# Calculated effective hole mass, effective electron mass and minimum direct gap of crystals that contain titanium

Calculations with PBEsol in VASP yielded the effective hole mass, effective electron mass and minimum direct gap of 15 crystals that contain titanium, which are listed below.

| crystal | structure | hole mass (mₑ) | electron mass (mₑ) | minimum direct gap (eV) |
|---|---|---|---|---|
| TiSnPb2O6 | Fm-3m | 0.524 | 0.28 | 2.573 |
| BaTi2SnO7 | Imma | 0.624 | 0.43 | 1.119 |
| Ti5Pt5Si2Ge3 | R3m | 0.698 | 0.53 | 1.250 |
| Sr3Ti2O7 | I4/mmm | 1.341 | 0.57 | 2.156 |
| Ba3ZrTi2O9 | P-3m1 | 1.127 | 0.58 | 2.253 |
| BaTiO3 | P4mm | 1.134 | 0.59 | 2.166 |
| Sr3Zr2TiO9 | Cmmm | 1.380 | 0.64 | 2.844 |
| Ti4CoIr3Sb4 | P-43m | 0.620 | 0.64 | 0.885 |
| SrCaTi2O6 | Imm2 | 1.782 | 0.72 | 2.267 |
| HfTiSi2O8 | Pmmm | 1.992 | 0.81 | 1.545 |
| BaTi2PbO6 | Pm | 0.601 | 0.81 | 1.965 |
| TiSiO4 | Cmmm | 1.782 | 0.81 | 1.046 |
| BaZrTi2O7 | Imma | 0.689 | 0.85 | 2.465 |
| BaHfTi2O7 | Imma | 0.670 | 1.02 | 2.557 |
| ZrHfTiO6 | P3m1 | 0.704 | 1.70 | 2.023 |

We find no systematic dependence of the effective electron mass on the effective hole mass among these crystals. Among the crystals considered, HfTiSi2O8 has the largest effective hole mass (1.992 mₑ) and TiSnPb2O6 the smallest (0.524 mₑ).